I ran PBE+D3(BJ)+U calculations in VASP for 6 crystals that contain magnesium, and the table gives the resulting effective electron mass, density, volume per atom and band gap.

| crystal | structure | electron mass (mₑ) | density (g/cm³) | volume per atom (Å³) | band gap (eV) |
|---|---|---|---|---|---|
| MgZn3Cd2Se6 | P31m | 0.1 | 5.1 | 24.89 | 1.240 |
| Mg2Zn3CdSe6 | P31m | 0.1 | 4.7 | 24.45 | 1.611 |
| MgZn3Cd2Se3S3 | P31m | 0.2 | 4.7 | 23.04 | 1.134 |
| Mg2Zn3CdSe3S3 | P31m | 0.2 | 4.2 | 22.61 | 1.531 |
| MgZn2CdS4 | P3m1 | 0.2 | 3.9 | 21.06 | 1.899 |
| RbMg2AsS | I-4m2 | 0.2 | 2.7 | 29.88 | 0.916 |

MgZn2CdS4 shows the smallest volume per atom (21.06 Å³), and RbMg2AsS the largest (29.88 Å³). Crystals with a larger band gap tend to have a smaller volume per atom, although the trend is not strict. One departure from the trend: MgZn3Cd2Se6 has a larger band gap than MgZn3Cd2Se3S3 (1.240 eV versus 1.134 eV), while its volume per atom is larger (24.89 Å³ versus 23.04 Å³).